### Calculated band gaps of crystals that contain zinc

The table below lists the band gaps of 15 crystals that contain zinc, as calculated with r2SCAN0 in VASP 6.6.1. All structures used here were previously relaxed with PBE. The mean atomic mass is included for reference. It is derived from the composition, not calculated.

<table>
<tr><th>crystal</th><th>structure</th><th>band gap (eV)</th><th>mean atomic mass (u)</th></tr>
<tr><td>BaZnBO3F</td><td>P-6</td><td>6.31</td><td>40.1</td></tr>
<tr><td>Mg2ZnO3</td><td>C2/m</td><td>5.85</td><td>27.0</td></tr>
<tr><td>La2TiZnO6</td><td>R-3</td><td>5.83</td><td>48.7</td></tr>
<tr><td>Mg2ZnO3</td><td>Immm</td><td>5.69</td><td>27.0</td></tr>
<tr><td>Mg2ZnO3</td><td>C2/c</td><td>5.45</td><td>27.0</td></tr>
<tr><td>MgZn2S3</td><td>P3m1</td><td>4.46</td><td>41.9</td></tr>
<tr><td>ZnS</td><td>P6_3mc</td><td>4.31</td><td>48.7</td></tr>
<tr><td>Zn2SiSnN4</td><td>Pc</td><td>3.47</td><td>41.7</td></tr>
<tr><td>ZnSiN2</td><td>P3m1</td><td>2.88</td><td>30.4</td></tr>
<tr><td>Zn3CdTe4</td><td>R3m</td><td>2.58</td><td>102.4</td></tr>
<tr><td>Zn3CdO4</td><td>R3m</td><td>2.49</td><td>46.6</td></tr>
<tr><td>LaZnPO</td><td>P4/nmm</td><td>2.39</td><td>62.8</td></tr>
<tr><td>Zn7Te5Se2</td><td>R3m</td><td>2.37</td><td>89.5</td></tr>
<tr><td>Zn5TeSeS3</td><td>R3m</td><td>2.11</td><td>63.0</td></tr>
<tr><td>RbZn2AsS</td><td>I-4m2</td><td>1.76</td><td>64.6</td></tr>
</table>

Taken as a whole, the data suggest that a higher mean atomic mass is usually accompanied by a smaller band gap. An exception is La2TiZnO6 compared with ZnSiN2: its mean atomic mass is higher, 48.7 u against 30.4 u, yet its band gap, 5.83 eV, is larger than the 2.88 eV of ZnSiN2. BaZnBO3F is a further exception when compared with Mg2ZnO3 (Immm). Its mean atomic mass is higher (40.1 u, compared with 27.0 u for Mg2ZnO3 (Immm)), whereas its band gap is larger (6.31 eV, compared with 5.69 eV). The band gap ranges from 1.76 eV for RbZn2AsS to 6.31 eV for BaZnBO3F. Averaged over the 4 crystals that contain magnesium, the band gap is 5.36 eV. For the others it is 3.32 eV.